# Calculated maximum zone-centre phonon frequency without LO shift and volume per atom: crystals that contain beryllium

Here 6 crystals that contain beryllium are listed with maximum zone-centre phonon frequency without LO shift and volume per atom. These values were calculated in MACE with MACE-MPA-0+D3(BJ). The column of mean atomic mass needs no calculation. The formula fixes it.

| crystal | structure | mean atomic mass (u) | max. phonon at Γ, no LO shift (cm⁻¹) | volume per atom (Å³) |
|---|---|---|---|---|
| Mg3BeO4 | P3m1 | 18 | 916.44 | 10.79 |
| Mg3Zn2Be3S8 | C2/m | 30 | 678.57 | 16.37 |
| Zn3Be2HgS6 | P3m1 | 51 | 571.23 | 18.57 |
| MgBeHg2S4 | P3m1 | 70 | 580.30 | 21.96 |
| BeCd3Se2S2 | Cmm2 | 71 | 453.51 | 23.43 |
| BeCd2HgTe4 | Pmm2 | 118 | 452.49 | 31.51 |

Of the crystals in the table, BeCd2HgTe4 has the largest volume per atom, at 31.51 Å³. The smallest volume per atom belongs to Mg3BeO4, at 10.79 Å³. Sorted by the mean atomic mass, the crystals stand in the same order as sorted by the volume per atom. There is no exception.